Computed density and volume per atom for a set of crystals that contain cobalt

The density and volume per atom given below for 14 crystals that contain cobalt were obtained from MEAM calculations performed with LAMMPS 22 Jul 2025. The mean atomic mass listed in the table is not a calculated quantity but follows directly from the chemical formula.

| crystal | mean atomic mass (u) | density (g/cm³) | volume per atom (Å³) |
|---|---|---|---|
| CoCu3 (P4/mmm) | 62.4 | 8.848 | 11.71 |
| CoCu (C2/m) | 61.2 | 8.739 | 11.64 |
| CoNi (Imma) | 58.8 | 8.870 | 11.01 |
| CoNi (P2/m) | 58.8 | 8.881 | 11.00 |
| FeCo8Ni3 (P-31m) | 58.6 | 8.763 | 11.11 |
| Fe3Co3Ni2 (Pmmm) | 57.7 | 8.466 | 11.32 |
| FeCo (C2/m) | 57.4 | 8.358 | 11.40 |
| Fe6Co5Ni (Pmmm) | 57.4 | 8.191 | 11.63 |
| TiCo5 (R32) | 57.1 | 8.261 | 11.48 |
| Fe3Co (P4/mmm) | 56.6 | 8.061 | 11.66 |
| Fe3Co (R-3m) | 56.6 | 8.135 | 11.56 |
| Mn2Fe4CoNi (Pmmm) | 56.4 | 8.018 | 11.67 |
| AlCoNi (half-Heusler) | 48.2 | 5.649 | 14.17 |
| Al4CoNi3 (Im-3m) | 42.9 | 5.987 | 11.89 |

- AlCoNi shows the largest volume per atom of all entries, 14.17 Å³. At the other end of the range lies CoNi (P2/m), with 11.00 Å³.
- There is a general tendency for the volume per atom to decrease as the density increases.
- A comparison of CoCu3 and TiCo5 runs against this tendency. CoCu3 has the higher density of the two (8.848 g/cm³ against 8.261 g/cm³), while its volume per atom (11.71 Å³) is larger than that of TiCo5 (11.48 Å³).
- CoCu3 occupies more volume per atom than TiCo5 but is nonetheless denser. The explanation lies in the mean atomic mass, 62.4 u against 57.1 u, as density is obtained by dividing this mass by the volume per atom.